### Calculated Poisson's ratio and transverse speed of sound for crystals that contain tin

Poisson's ratio and transverse speed of sound were calculated for 19 crystals that contain tin with SevenNet-l3i5 in SevenNet and are collected below. Note on mean atomic mass: derived from the formula only.

```
crystal       structure  mean atomic mass (u)  Poisson's ratio  transverse speed of sound (km/s)
FeSnPb             Ima2                   127           0.4028                               1.3
La3SnO            Pm-3m                   110           0.3763                               1.5
GeSn        zinc blende                    96           0.3703                               1.7
Ni2AgSn2           P3m1                    93           0.3715                               1.8
ZnCdNiSn           P3m1                    89           0.3801                               1.4
SiGe2Sn3           P3m1                    88           0.3641                               1.8
SnS           rock salt                    75           0.3320                               2.1
Co2NiSn          P4/mmm                    74           0.3321                               2.5
SiSn               P3m1                    73           0.3287                               2.2
Si3Sn4C            P3m1                    71           0.3079                               2.3
Ti2SnPb3O9        P-3m1                    65           0.2468                               3.0
Hf2GeSnO8            P2                    56           0.3236                               3.0
CdSnO3             C2/m                    56           0.3823                               2.0
Sr2ZrSnO6          Pmm2                    48           0.2953                               3.4
HfGe2SnO8          Cmm2                    48           0.2754                               3.8
Si5SnPbC5          P3m1                    44           0.3063                               3.2
Na6ZnAlSn            Cm                    39           0.3801                               1.4
Sc2SiSnO7            Cm                    32           0.3199                               3.5
Si3SnO8              P2                    28           0.2575                               5.1
```

Range of Poisson's ratio: from 0.2468 for Ti2SnPb3O9 to 0.4028 for FeSnPb. In most rows a higher transverse speed of sound goes with a lower Poisson's ratio. Sc2SiSnO7 vs Ti2SnPb3O9: the transverse speed of sound of Sc2SiSnO7 is higher (3.5 km/s vs 3.0 km/s), its Poisson's ratio higher (0.3199 vs 0.2468). Contrary to the trend. Crystals that contain oxygen: 8, mean Poisson's ratio 0.3096. All others: mean 0.3524.